# Results for crystals that contain molybdenum: transverse speed of sound, volume per atom and Poisson's ratio

The values below were calculated, not measured. They cover transverse speed of sound, volume per atom and Poisson's ratio for 10 crystals that contain molybdenum and were obtained with PET-OMat-S in UPET.

| crystal | structure | transverse speed of sound (km/s) | volume per atom (Å³) | Poisson's ratio |
|---|---|---|---|---|
| TiV2MoN4 | P3m1 | 5.78 | 9.27 | 0.211 |
| VMoN2 | Pmm2 | 5.05 | 9.42 | 0.267 |
| Ti4MoCN4 | R3m | 4.91 | 9.82 | 0.274 |
| MoN | NiAs type | 3.84 | 10.04 | 0.319 |
| W3Mo5N8 | P3m1 | 4.21 | 10.17 | 0.260 |
| Zr3Mo2N5 | R-3m | 3.23 | 11.28 | 0.355 |
| WMoO6 | P2_1 | 3.07 | 14.18 | 0.179 |
| NiMo3 | Cu3Au type | 2.16 | 14.46 | 0.401 |
| HfTiMo2Si4 | Pm | 3.40 | 15.11 | 0.291 |
| WMoAs2P2 | Cm | 3.44 | 15.97 | 0.234 |

In most pairs of crystals, the one with the larger volume per atom had the lower transverse speed of sound. The comparison of WMoAs2P2 with WMoO6 ran the other way. With 15.97 Å³ against 14.18 Å³, WMoAs2P2 had the larger volume per atom, yet its transverse speed of sound of 3.44 km/s was higher than the 3.07 km/s of WMoO6.